Minimum direct gap and mean nearest-neighbour distance of films with (010) faces

For 12 films with (010) faces we have calculated the minimum direct gap and mean nearest-neighbour distance with r2SCAN, using the unnamed plane-wave code, and the results are collected in the following table.

| crystal | crystal structure | film | minimum direct gap (eV) | mean nearest-neighbour distance (Å) |
|---|---|---|---|---|
| Ga3In3Sb2As4(010) | Cm | 6.4 Å | 0.68 | 2.54 |
| ZrGeO4(010) | Cmmm | 10.0 Å | 1.32 | 1.94 |
| BaZnF4(010) | Cmc2_1 | 21.8 Å | 5.42 | 2.10 |
| GaAlP2(010) | Pmc2_1 | 6.7 Å | 2.14 | 2.30 |
| YCN(010) | C2/m | 7.4 Å | 0.58 | 1.65 |
| BaMgF4(010) | Cmc2_1 | 7.3 Å | 7.66 | 2.08 |
| SiGeO4(010) | Cmmm | 9.2 Å | 2.84 | 1.79 |
| MgHgS2(010) | Cm | 10.3 Å | 2.08 | 2.44 |
| TiO2(010) | Pbca | 13.9 Å | 2.72 | 1.87 |
| SrSO3(010) | P2_1/m | 10.5 Å | 4.48 | 1.73 |
| MgZn2O3(010) | Imm2 | 4.9 Å | 2.62 | 1.88 |
| Ba3P4(010) | Fdd2 | 9.2 Å | 0.81 | 2.64 |

In this table, the minimum direct gap and the mean nearest-neighbour distance show no clear relation to each other. Of the crystals in the table, Ba3P4(010) has the largest mean nearest-neighbour distance, 2.64 Å, and YCN(010) the smallest, 1.65 Å.